For 19 point defects in crystals that contain oxygen, the maximum gap near the Fermi level and maximum atomic spin moment were computed with r2SCAN using the unnamed code, and the results are given in the table. Before these calculations, all structures had been relaxed using PBEsol.

```
crystal,crystal structure,defect,max. gap near the Fermi level (eV),max. spin moment of an atom (μB)
AlInCu2O4,C2/m,"H interstitial, −0.5% biaxial strain in the (001) plane, cell of 33 atoms",0.4,0.2
Cr2O3,R-3c,"P-doped, cell of 40 atoms",0.9,2.3
Ba2ZrTiO6,P4mm,"As-doped, cell of 40 atoms",1.1,0.3
HfTiO4,P2/c,16.7% Bi,1.5,0.1
AlGaCu2O4,C2/m,"Cu vacancy, +2.4% biaxial strain in the (10-10) plane, cell of 31 atoms",1.5,0.2
ZrTiO4,Pmma,"V-doped, cell of 48 atoms",1.7,0.8
Ba4Ti2PtO10,Cmce,"K-doped, cell of 34 atoms",2.4,0.2
BaInBO3F2,P-62c,"B vacancy, cell of 47 atoms",2.5,0.7
ZrHfTi2O8,Pm,"La-doped, cell of 48 atoms",2.6,0.5
SrTiO3,P6_3/mmc,"Ti vacancy (site 1 of 2), cell of 29 atoms",2.7,0.5
Sc3Zn2InO8,Cm,"Zn vacancy (site 1 of 2), cell of 27 atoms",2.7,0.6
Na3VO4,I-42m,"V-on-Na antisite (site 1 of 2), +2.4% biaxial strain in the (001) plane, cell of 32 atoms",2.8,1.7
ZrHf3O8,Amm2,"Hf vacancy (site 1 of 2), cell of 23 atoms",3.0,0.7
YAlIn2O6,R3,25% Ce,3.0,0.8
NbAlO4,Pnc2,"Si-doped, cell of 24 atoms",3.0,0.2
AlPO4,I-4,"P vacancy, −1% biaxial strain in the (001) plane, cell of 47 atoms",3.1,1.1
Si2CO6,C2,12.5% Sb,3.7,0.2
TiSiO4,C2,"Ga-doped, cell of 36 atoms",4.3,0.1
KClO3,P2_1/m,"K vacancy, cell of 39 atoms",5.8,0.1
```

A trend linking the maximum gap near the Fermi level to the maximum atomic spin moment cannot be discerned among these values. Among these crystals, the K vacancy in KClO3 shows the largest maximum gap near the Fermi level (5.8 eV), while the H interstitial in AlInCu2O4 shows the smallest (0.4 eV).